## Sheets that contain arsenic: mean nearest-neighbour distance, energy above the bulk and minimum direct gap

The following table covers 12 sheets that contain arsenic. Their mean nearest-neighbour distance, energy above the bulk and minimum direct gap are not measured values but results of rev-vdW-DF2 calculations that I carried out with VASP.

| crystal | form | mean nearest-neighbour distance (Å) | energy above the bulk (J/m²) | minimum direct gap (eV) |
|---|---|---|---|---|
| TiAsI | single layer | 2.6337 | 0.41 | 0.841 |
| SnAsSe3 | 2 layers | 2.5049 | 0.25 | 0.576 |
| AsN | 3 layers | 1.9106 | 0.39 | 1.729 |
| Tl3As5O9 | single layer | 1.9243 | 0.81 | 1.999 |
| Ti2Tl2AsPSe10 | 2 layers | 2.4439 | 0.30 | 0.913 |
| Ge3SnAsS2Cl | single layer | 2.4812 | 0.40 | 0.594 |
| SbAsO4 | 2 layers | 1.7732 | 0.48 | 3.197 |
| As5P | single layer | 2.4401 | 0.52 | 0.436 |
| WAsBr | single layer | 2.5929 | 0.55 | 0.844 |
| As4Te3S3 | single layer | 2.5440 | 0.42 | 1.088 |
| As2S3 | single layer | 2.2903 | 0.35 | 2.182 |
| B2AsN | single layer | 1.6002 | 0.09 | 1.158 |

Among these crystals, the energy above the bulk reaches its maximum of 0.81 J/m² for Tl3As5O9 and its minimum of 0.09 J/m² for B2AsN. Sorting the crystals by energy above the bulk does not bring their mean nearest-neighbour distances into any recognizable pattern.